We calculate the band gaps of 6 crystals of space group Immm with optB88-vdW, running SIESTA 5.4.2, and collect the results in this table. A prior relaxation with r2SCAN provides the crystal structures for these calculations. The calculations do not produce the mean atomic mass. We compute it from the formula.

```
crystal  mean atomic mass (u)  band gap (eV)
GaSnBr5                  84.0          0.292
GaSnCl5                  52.2          1.237
GaSnF5                   40.5          3.100
ZrTi4N5                  35.3          0.000
GaSnH5                   27.6          0.000
LiC                       9.5          3.397
```

The band gap and the mean atomic mass show no clear relation in this table.